**Crystals that contain tin compared by formation energy and mean nearest-neighbour distance**

Here we compare formation energy and mean nearest-neighbour distance for 15 crystals that contain tin. The values come from calculations with r2SCAN, run in GPAW 26.7.0. The formula fixes the mean atomic mass. It is not an output of the calculations.

\begin{tabular}{lrrrr}
\hline
crystal & structure & formation energy (eV/atom) & mean nearest-neighbour distance (Å) & mean atomic mass (u) \\
\hline
SnO2 & P6\_3/mmc & -1.356 & 1.9047 & 50.2 \\
BaAl2SnO6 & P4/mmm & -2.398 & 2.0100 & 40.6 \\
ZrTiSn2O6 & P4mm & -2.518 & 2.0147 & 47.3 \\
Ba2SnPbO6 & P4/mmm & -2.171 & 2.2540 & 69.7 \\
Ge4SnC & I-4m2 & 0.508 & 2.3228 & 70.2 \\
Cu2HgSnS4 & I-42m & -0.413 & 2.3638 & 71.8 \\
Si11Sn5 & Pm & 0.173 & 2.4405 & 56.4 \\
Ba2TiSnS6 & P4mm & -1.532 & 2.5260 & 63.4 \\
ZrWSn2Se4S4 & C2/m & -0.728 & 2.5374 & 79.7 \\
Cu12Sn3Sb & Pmm2 & 0.039 & 2.6209 & 77.5 \\
K2SnCl6 & Fm-3m & -1.719 & 2.6811 & 45.5 \\
Zr6NiSn2 & P-62m & -0.495 & 2.8353 & 93.7 \\
K2SnBr6 & Fm-3m & -1.482 & 2.8691 & 75.1 \\
AgAu2Sn & Amm2 & -0.021 & 2.8890 & 155.1 \\
Sn2TeS & P4/mmm & -0.240 & 3.0571 & 99.3 \\
\hline
\end{tabular}

Sn2TeS has the largest mean nearest-neighbour distance in the table, at 3.0571 Å. SnO2 has the smallest mean nearest-neighbour distance, at 1.9047 Å. Mean nearest-neighbour distance and mean atomic mass tend to move together. Where the mean nearest-neighbour distance is larger, the mean atomic mass is mostly higher. K2SnCl6 goes against this. Its mean nearest-neighbour distance is larger than that of Ge4SnC, 2.6811 Å against 2.3228 Å. Yet its mean atomic mass is lower: 45.5 u against 70.2 u. K2SnBr6 and AgAu2Sn have nearly the same mean nearest-neighbour distance, 2.8691 Å and 2.8890 Å. Their mean atomic mass differs clearly: 75.1 u against 155.1 u.